# Mean nearest-neighbour distance, elastic constant C44 and elastic constant C11 of crystals that contain magnesium

The table lists the mean nearest-neighbour distance, elastic constant C44 and elastic constant C11 of 14 crystals that contain magnesium. All values were calculated with PBEsol in the unnamed plane-wave code.

```
crystal      structure  mean nearest-neighbour distance (Å)  C44 (GPa)  C11 (GPa)
Mg3In2            R-3m                               3.0089          5         55
Mg2InAgS4        I-42m                               2.4584         24         74
MgZnCd2Se4         I-4                               2.5090         25         67
SrMg2ZnIn         I4mm                               2.8768         27         42
La2MgSiO6          R-3                               1.9536         88        262
MgHgTe2          I-42d                               2.7946         18         48
MgAg2SnS4        I-42m                               2.4488         21         71
Mg5ZnSe6        P4/mmm                               2.6840         43        126
La2Mg17           R-3m                               3.0270         28         79
MgGa2GeN4          I-4                               1.9195        135        241
Mg2VGaP4           I-4                               2.3367         16         88
MgTiSe3            R-3                               2.5573         26        103
Mg2GeO4          I-42d                               1.8259         59         91
Mg4Zn3CdTe8        R3m                               2.6892         13         65
```

The elastic constant C44 and the elastic constant C11 mostly rise together. A crystal with a higher elastic constant C44 usually has a higher elastic constant C11. The trend has exceptions. One is SrMg2ZnIn. Its elastic constant C44 is 27 GPa, above the 16 GPa of Mg2VGaP4. But its elastic constant C11, 42 GPa, is lower than the 88 GPa of Mg2VGaP4. MgGa2GeN4 has the highest elastic constant C44 in the table, 135 GPa. The lowest elastic constant C44 belongs to Mg3In2, with 5 GPa. A calculation like this does not show that a crystal can be made. Some of these crystals exist only on paper.